Values of elastic constant C12 and isotopically pure lattice thermal conductivity at 300 K for crystals with the half-Heusler structure

This table contains calculated elastic constant C12 and isotopically pure lattice thermal conductivity at 300 K for 6 crystals with the half-Heusler structure. Method: PBEsol. Code: Quantum ESPRESSO 7.5.

```
crystal  C12 (GPa)  lattice thermal conductivity at 300 K, single isotopes (W/(m K))
LiMgAs        25.0                                                              9.82
LiMgP         26.9                                                             11.29
LiZnSb        33.7                                                              5.25
ScAuSn        77.4                                                             11.30
ScPtSb        94.1                                                             13.45
TiPdGe       128.4                                                             30.56
```

Extremes of elastic constant C12: maximum 128.4 GPa (TiPdGe), minimum 25.0 GPa (LiMgAs). The table shows a broad positive relation between isotopically pure lattice thermal conductivity at 300 K and elastic constant C12: a higher isotopically pure lattice thermal conductivity at 300 K usually accompanies a higher elastic constant C12. The trend does not hold for LiMgAs relative to LiZnSb: isotopically pure lattice thermal conductivity at 300 K 9.82 W/(m K) against 5.25 W/(m K), elastic constant C12 25.0 GPa against 33.7 GPa. The crystal with the higher isotopically pure lattice thermal conductivity at 300 K thus has the lower elastic constant C12.